Using the unnamed code with r2SCAN, we computed the density of states near the Fermi level, net spin moment per atom and degree of spin polarisation near the Fermi level of 9 crystals of space group I-4m2. The table gives the values. Structure relaxation had been done in advance, with PBEsol. The mean atomic mass in the table was taken from the formula, not calculated. It was not shown by these calculations that all the crystals can be made. Some of them are only on paper.

```
crystal    DOS within 0.2 eV of the Fermi level (states/eV per atom)  net moment per atom (μB)  degree of spin polarisation (%)  mean atomic mass (u)
VSbO4                                                           0.18                      0.33                               85                 39.45
FeCoB2                                                          0.31                      0.45                               43                 34.10
AlCoCuIr                                                        0.60                      0.55                               38                 85.42
Li2FeCoO4                                                       0.24                      0.60                               64                 24.08
HfCoNiSi2                                                       0.40                      0.22                                4                 70.46
ZrTiCoSi2                                                       0.57                      0.32                               54                 50.84
AlCoNiCu                                                        0.79                      0.45                               57                 52.04
TiNbO4                                                          0.43                      0.12                               76                 34.13
ErNbO4                                                          0.92                      0.50                              100                 54.03
```

The net spin moment per atom ranged from 0.12 μB for TiNbO4 to 0.60 μB for Li2FeCoO4. We found no clear connection between the density of states near the Fermi level and the net spin moment per atom of these crystals.